Calculated lattice parameter a and Fermi velocity for crystals of the Cu3Au type

For 20 crystals of the Cu3Au type, the table gives the lattice parameter a and Fermi velocity as calculated with PBE in SIESTA. The formula fixes the mean atomic mass, so no calculation enters it.

```
crystal  a (Å)  mean atomic mass (u)  mean Fermi velocity (×10⁵ m/s)
Al3Cu     3.93                  36.1                            12.9
Al3In     4.25                  48.9                            12.3
InAu3     4.24                 176.4                            12.2
Cd3Cu     4.20                 100.2                            12.2
MgAu3     4.16                 153.8                            11.2
Ag3Pt     4.10                 129.7                             8.7
YAl3      4.26                  42.5                             7.5
ScIn3     4.55                  97.4                             6.5
LaIn3     4.80                 120.8                             6.0
NbZn3     3.92                  72.3                             5.4
Ru3Mo     3.86                  99.8                             4.8
Li3As     3.98                  23.9                             4.8
Mg3Sc     4.52                  29.5                             4.3
ScPd3     4.00                  91.1                             3.9
VAg3      4.15                  93.6                             3.4
Co3Ir     3.63                  92.3                             3.0
Nb3Sn     4.23                  99.4                             2.9
TiAg3     4.18                  92.9                             2.5
TaCo3     3.63                  89.4                             2.5
Ca3Pb     5.08                  81.9                             2.4
```

In this table, the Fermi velocity and the lattice parameter a show no clear relation. Splitting the table, we find a mean lattice parameter a of 4.46 Å among the 4 crystals that contain indium and 4.11 Å among the remaining ones.